Calculated mean nearest-neighbour distance, minimum optical phonon frequency and effective electron mass of crystals that contain lithium

For 9 crystals that contain lithium, the mean nearest-neighbour distance, minimum optical phonon frequency and effective electron mass were calculated with PBEsol using the unnamed code. The results are collected in the following table.

| crystal | mean nearest-neighbour distance (Å) | min. optical phonon at Γ (cm⁻¹) | electron mass (mₑ) |
|---|---|---|---|
| Li2S (antifluorite) | 2.4487 | 334.8 | 0.392 |
| LiInS2 (I-42d) | 2.4291 | 82.7 | 0.287 |
| KNa2LiO2 (I4mm) | 2.1175 | 51.5 | 0.376 |
| LiTa2AgSe6 (R3) | 2.4837 | 42.8 | 0.393 |
| NaLiCu2Se2 (Immm) | 2.3962 | -28.6 | 0.368 |
| CsLiMoSe4 (F-43m) | 2.6274 | -40.2 | 3.286 |
| Li2SO4 (Fddd) | 1.6327 | -125.4 | 0.622 |
| LiScO2 (R-3m) | 1.8512 | -131.2 | 0.567 |
| Li2La2Si3O10 (I4/mmm) | 1.8358 | -204.8 | 0.687 |

Of the crystals in the table, CsLiMoSe4 has the largest effective electron mass at 3.286 mₑ, and LiInS2 the smallest at 0.287 mₑ. As a rule, the crystals whose minimum optical phonon frequency is higher are those whose effective electron mass is smaller. The tendency is not without exceptions. One departure from the trend concerns Li2S and NaLiCu2Se2. With a minimum optical phonon frequency of 334.8 cm⁻¹, Li2S lies above NaLiCu2Se2 at -28.6 cm⁻¹, but its effective electron mass, 0.392 mₑ, is larger than that of NaLiCu2Se2, 0.368 mₑ. Averaged over the 3 crystals that contain selenium, the effective electron mass is 1.349 mₑ. For the others, the average is 0.488 mₑ. In the phonon table, a negative frequency denotes an imaginary frequency, which indicates that the structure is not stable in this form. It should be borne in mind that these calculations do not show whether every crystal listed can be made. Some are known only as hypothetical structures.